Below, the Debye temperature, bulk modulus, formation energy and longitudinal speed of sound are listed for 15 crystals that contain tungsten. These values were obtained from calculations with SevenNet-0 in SevenNet 0.13.0. These results say nothing about whether each crystal can be made, and some of the crystals exist only on paper.

```
crystal       structure  elastic Debye temperature (K)  bulk modulus (GPa)  formation energy (eV/atom)  longitudinal speed of sound (km/s)
WMo2N3            P-3m1                         521.77               373.5                      -0.402                                 7.0
NbW2CN2            P3m1                         411.55               306.7                      -0.261                                 5.8
TaW2Mo           P4/mmm                         231.18               281.5                      -0.172                                 4.6
NbWC             P4/nmm                         363.10               273.0                      -0.394                                 5.6
WMo2N          P6_3/mmc                         287.61               270.1                      -0.154                                 5.2
Cr3Pt2W3            R32                         250.26               267.7                      -0.111                                 4.6
Cr2PtW             Ama2                         236.44               255.8                      -0.096                                 4.7
TaWMo2          Heusler                         236.93               253.5                      -0.227                                 4.7
TaNbW4            F-43m                         241.79               246.6                      -0.133                                 4.5
ZrWC               P3m1                         341.19               244.0                      -0.383                                 5.5
NbCo3Rh3W         P-4m2                         291.38               211.8                      -0.214                                 4.9
TiTaW2             Cmm2                         187.86               202.2                      -0.121                                 4.0
TiTaW2             P4mm                         160.62               200.7                      -0.192                                 3.9
ThWB4              Cmmm                         377.89               189.9                      -0.609                                 5.1
NbW4MoSi8Ge4       Amm2                         343.85               189.1                      -0.308                                 5.4
```

The highest formation energy in the table is found for Cr2PtW (-0.096 eV/atom), and the lowest for ThWB4 (-0.609 eV/atom). The Debye temperature and the formation energy broadly run in opposite directions: the crystals with a higher Debye temperature mostly have a lower formation energy. This does not hold for Cr3Pt2W3 and TiTaW2 (P4mm). The Debye temperature of Cr3Pt2W3 is higher (250.26 K against 160.62 K), but its formation energy is higher, at -0.111 eV/atom against -0.192 eV/atom.